**Crystals of space group P6_3/mmc that contain hydrogen compared by volume per atom, band gap and density**

Calculations with PBE in GPAW give the volume per atom, band gap and density of 9 crystals of space group P6_3/mmc that contain hydrogen, collected in the table below. The column for mean atomic mass is the exception here: it is read off the formula, not computed.

| crystal | volume per atom (Å³) | band gap (eV) | mean atomic mass (u) | density (g/cm³) |
|---|---|---|---|---|
| NiHI | 18.2 | 0.000 | 62 | 5.683 |
| TiHI | 24.9 | 0.000 | 59 | 3.916 |
| VHI | 23.8 | 0.000 | 60 | 4.168 |
| CrHI | 23.5 | 0.000 | 60 | 4.242 |
| BaLiPdH3 | 14.9 | 1.292 | 42 | 4.718 |
| LiH | 9.5 | 1.842 | 4 | 0.697 |
| CaReH9 | 8.3 | 3.242 | 21 | 4.293 |
| SrReH9 | 9.2 | 3.675 | 26 | 4.660 |
| BaReH9 | 10.4 | 3.830 | 30 | 4.834 |

The band gap climbs steadily along CaReH9 3.242 eV, SrReH9 3.675 eV, BaReH9 3.830 eV, where one element is swapped for the next one down its group. By and large, the larger the volume per atom, the smaller the band gap. BaReH9 and CaReH9 go against this tendency. BaReH9 has the larger volume per atom (10.4 Å³ against 8.3 Å³), yet its band gap is larger than that of CaReH9: 3.830 eV compared with 3.242 eV. The 3 crystals that contain rhenium have a mean band gap of 3.582 eV, the others one of 0.522 eV.